The following table holds calculated values. It gives the substitution energy, maximum gap near the Fermi level, distance to the site's neighbours and change in volume per atom for 7 point defects in crystals that contain nitrogen. The calculations used r2SCAN+rVV10 in the unnamed plane-wave code.

| crystal | crystal structure | defect | substitution energy (eV) | max. gap near the Fermi level (eV) | mean distance to neighbours (Å) | change in volume (%) |
|---|---|---|---|---|---|---|
| ZnCN2 | I-42d | Se-doped, cell of 32 atoms | 2.616 | 1.25 | 1.92 | 5.107 |
| Sc2InN3 | P-3m1 | O-doped, cell of 24 atoms | -2.341 | 1.47 | 2.29 | -0.246 |
| YScInN3 | Imm2 | Ti-doped, cell of 54 atoms | -3.084 | 1.48 | 2.22 | -0.938 |
| AlGa5N6 | P3m1 | Cd-doped, cell of 48 atoms | 4.134 | 2.16 | 2.14 | 1.449 |
| ZnAlNO | Pmc2_1 | Cl-doped, cell of 32 atoms | 5.355 | 2.31 | 2.31 | 5.032 |
| Y2CN2O2 | P6_3/mmc | Si-doped, cell of 42 atoms | 1.844 | 2.37 | 1.57 | 1.787 |
| GaN | wurtzite | Be-doped, cell of 36 atoms | 1.221 | 2.53 | 1.81 | -1.796 |

The highest substitution energy belongs to Cl-doped ZnAlNO. The lowest substitution energy belongs to Ti-doped YScInN3. Where the change in volume per atom is larger, the substitution energy is usually higher too. Compare Se-doped ZnCN2 with Cd-doped AlGa5N6. The change in volume per atom is larger for Se-doped ZnCN2 (5.107 % against 1.449 %). The substitution energy is lower for Se-doped ZnCN2 (2.616 eV against 4.134 eV). This runs against the tendency. The defect energies are for neutral defects. The atoms involved are exchanged with the pure elements.